## Formation energy, mean nearest-neighbour distance and net spin moment per atom across crystals that contain hafnium

Listed are 10 crystals that contain hafnium with their formation energy, mean nearest-neighbour distance and net spin moment per atom, as calculated with PBE in VASP. Some of these crystals exist only on paper, and calculations of this kind cannot show which of them can be made.

| crystal | structure | formation energy (eV/atom) | mean nearest-neighbour distance (Å) | net moment per atom (μB) |
|---|---|---|---|---|
| HfTiNi2O6 | R3 | −2.1928 | 1.98 | 0.400 |
| Hf2MnAl2Mo | Amm2 | −0.3449 | 2.69 | 0.200 |
| Zr2HfMoO8 | Pmm2 | −2.9753 | 2.09 | 0.167 |
| ZrHfV2O8 | C222 | −2.8563 | 1.97 | 0.167 |
| Hf2TaVO8 | P2/m | −3.0196 | 2.01 | 0.162 |
| HfVP2 | Imm2 | −0.9207 | 2.47 | 0.129 |
| Hf4CoCu | C2/m | −0.1918 | 2.78 | 0.119 |
| Hf3VO8 | Cm | −3.2204 | 1.94 | 0.083 |
| HfTi2TaO8 | P-4m2 | −2.9576 | 1.98 | 0.080 |
| ZrHfTiNbO8 | I-4 | −3.0871 | 1.96 | 0.034 |

In most cases, the formation energy increases as the mean nearest-neighbour distance does. One exception is Hf2TaVO8 compared with ZrHfV2O8: its mean nearest-neighbour distance is larger (2.01 Å against 1.97 Å), but its formation energy is lower (−3.0196 eV/atom against −2.8563 eV/atom).

The mean nearest-neighbour distance is larger for Zr2HfMoO8 (2.09 Å) than for HfTiNi2O6 (1.98 Å), but the formation energy is lower for Zr2HfMoO8 (−2.9753 eV/atom) than for HfTiNi2O6 (−2.1928 eV/atom), so this pair is another exception. The formation energy is highest for Hf4CoCu, at −0.1918 eV/atom, and lowest for Hf3VO8, at −3.2204 eV/atom.